We calculated the surface energy, minimum direct gap, electron affinity and mean nearest-neighbour distance of 10 films that contain silver with PBEsol in the unnamed code and list the results below.

| crystal | crystal structure | film | surface energy (J/m²) | minimum direct gap (eV) | electron affinity (eV) | mean nearest-neighbour distance (Å) |
|---|---|---|---|---|---|---|
| Ag2Te(010) | P2_1/c | 6.6 Å | 0.31 | 0.483 | 4.36 | 2.7127 |
| KAgTe(100) | P4/nmm | 9.4 Å | 0.30 | 0.905 | 2.64 | 2.9421 |
| LiAgF4(001) | P2_1/c | 4.0 Å | 0.22 | 1.691 | 6.51 | 1.8703 |
| Ag2S3(100) | Fdd2 | 6.0 Å | 0.41 | 1.049 | 4.74 | 2.2159 |
| BaAgBi(11-20) | P6_3/mmc | 9.8 Å | 0.68 | 0.336 | 3.20 | 2.9899 |
| Ag3AsS4(100) | Pmn2_1 | 15.5 Å | 0.32 | 0.809 | 4.83 | 2.2985 |
| SrAgBiSe3(010) | P2_1/m | 6.3 Å | 0.62 | 0.979 | 3.83 | 2.7080 |
| InAgO2(11-20) | R-3m | 4.9 Å | 0.99 | 0.665 | 4.47 | 2.0400 |
| Ag3PSe4(100) | Pmn2_1 | 3.9 Å | 0.46 | 1.266 | 4.16 | 2.3431 |
| Ag2SnSeS2(100) | Cmc2_1 | 18.3 Å | 0.19 | 0.523 | 4.72 | 2.4366 |

The electron affinity ranges from 2.64 eV for KAgTe(100) to 6.51 eV for LiAgF4(001). The electron affinity broadly decreases as the mean nearest-neighbour distance increases across the table. One departure from this trend concerns Ag3AsS4(100) and InAgO2(11-20). Although the mean nearest-neighbour distance of Ag3AsS4(100) is larger (2.2985 Å versus 2.0400 Å), its electron affinity is larger (4.83 eV versus 4.47 eV).